**Calculated effective electron mass, birefringence and electronic permittivity of crystals that contain sulfur**

We calculate the effective electron mass, birefringence and electronic permittivity of 7 crystals that contain sulfur with PBE, using VASP, and collect the results in the table below.

```
crystal  structure  electron mass (mₑ)  birefringence, extraordinary less ordinary index  electronic relative permittivity
LaLuSO2       P3m1               0.531                                            -0.151                               4.2
RbLiSO4       P6_3               0.566                                             0.000                               2.3
ZnS            R3m               0.170                                             0.008                               5.9
BaCaSO         R3m               0.517                                            -0.009                               4.8
Li8S3O       Pm-3m               0.465                                             0.000                               3.8
Na8SO3       Pm-3m               0.309                                             0.000                               3.4
KYS2          R-3m               0.592                                            -0.284                               4.8
```

The effective electron mass ranges from 0.170 mₑ for ZnS up to 0.592 mₑ for KYS2. Sort the table by effective electron mass, and the birefringence mostly decreases along it. RbLiSO4 and BaCaSO go against the tendency. The effective electron mass of RbLiSO4 is larger (0.566 mₑ, compared with 0.517 mₑ), and still its birefringence is higher: 0.000 compared with -0.009.